# A look at surface energy and mean nearest-neighbour distance in films that contain iridium

Each of the 14 films that contain iridium in this table comes with its surface energy and mean nearest-neighbour distance, as calculated with PET-MAD-S 1.6 in UPET 0.3.1.

```
crystal           crystal structure    film  surface energy (J/m²)  mean nearest-neighbour distance (Å)
Ti3In3Ir2(10-10)              P-62m   6.3 Å                  2.071                                 2.61
Al2RhIr(110)                 P4/mmm   4.2 Å                  2.233                                 2.55
PdIrGe(100)                  P4/nmm   7.8 Å                  1.574                                 2.43
Al9Ir2(001)                  P2_1/c   4.4 Å                  1.732                                 2.43
IrRuGe2(010)                 Pmn2_1  17.6 Å                  2.234                                 2.48
HfIr3(111)               Cu3Au type   9.1 Å                  2.702                                 2.71
PtIrSi2(010)                 P2_1/m   5.4 Å                  1.959                                 2.35
ZnIr2Si2(0001)                P-3m1  16.5 Å                  1.565                                 2.43
IrRu(11-20)                    R-3m   5.4 Å                  3.211                                 2.56
Ir5Ru(100)                     C2/m   8.8 Å                  2.509                                 2.65
CuIr2(101)                   I4/mcm   3.5 Å                  1.742                                 2.50
Al4CuIr(100)                   I422   9.0 Å                  1.802                                 2.47
IrSbS(100)                   Pmn2_1   3.8 Å                  1.038                                 2.37
IrSnSe(100)                  P2_1/c  11.8 Å                  1.045                                 2.50
```

There is a clear tendency here for a larger mean nearest-neighbour distance to come with a higher surface energy. Not every crystal fits. IrSnSe(100) has a mean nearest-neighbour distance of 2.50 Å and PtIrSi2(010) one of 2.35 Å, so the mean nearest-neighbour distance of IrSnSe(100) is larger. Yet the surface energy of IrSnSe(100) is lower: 1.045 J/m² against 1.959 J/m². HfIr3(111) has the largest mean nearest-neighbour distance in the table, at 2.71 Å, and PtIrSi2(010) the smallest, at 2.35 Å.